# Films that contain tin and their calculated band gap, surface energy, mean nearest-neighbour distance and electron affinity

The following table gives calculated values of band gap, surface energy, mean nearest-neighbour distance and electron affinity for 9 films that contain tin. The calculations were carried out in VASP at the r2SCAN level.

<table>
<tr><th>crystal</th><th>crystal structure</th><th>film</th><th>band gap (eV)</th><th>surface energy (J/m²)</th><th>mean nearest-neighbour distance (Å)</th><th>electron affinity (eV)</th></tr>
<tr><td>GeSnSe2(110)</td><td>Cmc2_1</td><td>4.2 Å</td><td>1.403</td><td>0.1</td><td>2.6032</td><td>4.2</td></tr>
<tr><td>SnSe(110)</td><td>rock salt</td><td>8.4 Å</td><td>0.958</td><td>0.2</td><td>2.7657</td><td>3.7</td></tr>
<tr><td>Sn4PbSe5(100)</td><td>I4/mmm</td><td>8.5 Å</td><td>0.995</td><td>0.2</td><td>2.7850</td><td>3.6</td></tr>
<tr><td>BaSnS2(010)</td><td>P2_1/c</td><td>18.7 Å</td><td>2.195</td><td>0.2</td><td>2.6978</td><td>1.8</td></tr>
<tr><td>SnPb2Te2Se(11-20)</td><td>P-3m1</td><td>8.9 Å</td><td>0.952</td><td>0.3</td><td>2.9170</td><td>3.7</td></tr>
<tr><td>SnS2(110)</td><td>I-42d</td><td>6.1 Å</td><td>1.445</td><td>0.4</td><td>2.4382</td><td>5.3</td></tr>
<tr><td>KSnAs(10-10)</td><td>P6_3mc</td><td>3.6 Å</td><td>0.694</td><td>0.4</td><td>2.7958</td><td>3.7</td></tr>
<tr><td>Sn3N4(0001)</td><td>P6_3/m</td><td>3.4 Å</td><td>1.535</td><td>1.0</td><td>2.0131</td><td>4.7</td></tr>
<tr><td>Cd2Sn3O8(110)</td><td>C2/m</td><td>10.9 Å</td><td>1.518</td><td>1.2</td><td>2.0582</td><td>5.4</td></tr>
</table>

Of all the crystals listed, BaSnS2(010) shows the largest band gap (2.195 eV) and KSnAs(10-10) the smallest (0.694 eV). On the whole, the band gap is smaller where the mean nearest-neighbour distance is larger, even if not every pair of crystals follows this pattern. An exception to the trend appears when BaSnS2(010) is compared with SnS2(110). The mean nearest-neighbour distance of BaSnS2(010), 2.6978 Å, is larger than that of SnS2(110), 2.4382 Å, and still its band gap is larger, 2.195 eV against 1.445 eV. Splitting the table into the 4 crystals that contain selenium and the rest, we obtain mean band gap values of 1.077 eV and 1.477 eV, respectively.